# Crystals of space group I4/mmm: transverse speed of sound, elastic constant C44 and minimum optical phonon frequency

Values of transverse speed of sound, elastic constant C44 and minimum optical phonon frequency for 9 crystals of space group I4/mmm follow. They were calculated with SevenNet-l3i5 in SevenNet. The formula alone gives the mean atomic mass. It is not a calculated result.

```
crystal      transverse speed of sound (km/s)  C44 (GPa)  min. optical phonon at Γ (cm⁻¹)  mean atomic mass (u)
Cs2AuF4                                 1.207        6.1                               40                 76.97
Ba5Se4O                                 1.931       12.8                             -144                101.85
Sr2Ti2P2OF2                             3.057       34.4                             -146                 42.99
Zn2CuO3                                 2.717       69.1                              109                 40.38
Sc3In2N5                                4.267      108.9                              104                 43.45
Ni4Ru5                                  2.614      109.0                              101                 82.24
Co2Cu                                   2.771      113.9                              140                 60.47
Zr4TaC5                                 4.435      134.0                               93                 60.59
HfTi2C3                                 4.705      151.4                              165                 51.71
```

The highest minimum optical phonon frequency belongs to HfTi2C3, at 165 cm⁻¹. The lowest minimum optical phonon frequency belongs to Sr2Ti2P2OF2, at -146 cm⁻¹. A higher minimum optical phonon frequency tends to go with a higher elastic constant C44, with some exceptions. Zn2CuO3 is an exception: its minimum optical phonon frequency is higher than that of Zr4TaC5 (109 cm⁻¹ against 93 cm⁻¹), yet its elastic constant C44 is lower (69.1 GPa against 134.0 GPa). Another exception: Cs2AuF4 exceeds Sr2Ti2P2OF2 in minimum optical phonon frequency (40 cm⁻¹ against -146 cm⁻¹), while its elastic constant C44 of 6.1 GPa is lower than the 34.4 GPa of Sr2Ti2P2OF2. Averaged over the 3 crystals that contain oxygen, the minimum optical phonon frequency is -60 cm⁻¹. Over the others it is 107 cm⁻¹.

Imaginary frequencies are listed as negative numbers. Where one appears, the structure is not stable in this form.